The maximum gap near the Fermi level and maximum atomic spin moment of 11 point defects in crystals that contain sodium were calculated with r2SCAN, using VASP 6.6.1, and are collected in the table. The geometries used here come from relaxations with PBEsol.

```
crystal     crystal structure                                                              defect  max. gap near the Fermi level (eV)  max. spin moment of an atom (μB)
Na14Mn2O9                 P-3                                           P-doped, cell of 25 atoms                               0.273                               4.0
NaLiTaNbO6                 R3                                        Na vacancy, cell of 39 atoms                               3.414                               0.1
KNa4Cl5                  Immm                                    H interstitial, cell of 31 atoms                               3.051                               0.3
NaScO2                   R-3m                                          Pb-doped, cell of 28 atoms                               2.268                               0.2
NaInO2                   R-3m                                        Na vacancy, cell of 27 atoms                               2.738                               0.1
NaS                  P6_3/mmc  Sb-doped, +1% biaxial strain in the (0001) plane, cell of 32 atoms                               0.749                               0.3
Cs2NaAlCl6              Fm-3m                                        Cl vacancy, cell of 29 atoms                               3.110                               0.2
NaLiTa2O6                  R3                                          Ti-doped, cell of 40 atoms                               3.435                               0.1
NaHO                     Pbcm                                         H vacancy, cell of 23 atoms                               2.685                               0.7
NaFeO2               P4_12_12                                   Li interstitial, cell of 33 atoms                               2.107                               3.8
NaAs3H2O9                 P-1                           H vacancy (site 2 of 2), cell of 29 atoms                               2.959                               0.6
```

On the whole, the maximum atomic spin moment is smaller where the maximum gap near the Fermi level is larger. The tendency does not hold for the H vacancy in NaAs3H2O9 and Pb-doped NaScO2. Although the H vacancy in NaAs3H2O9 has the larger maximum gap near the Fermi level of the two (2.959 eV, 2.268 eV), its maximum atomic spin moment of 0.6 μB is larger than the 0.2 μB of Pb-doped NaScO2.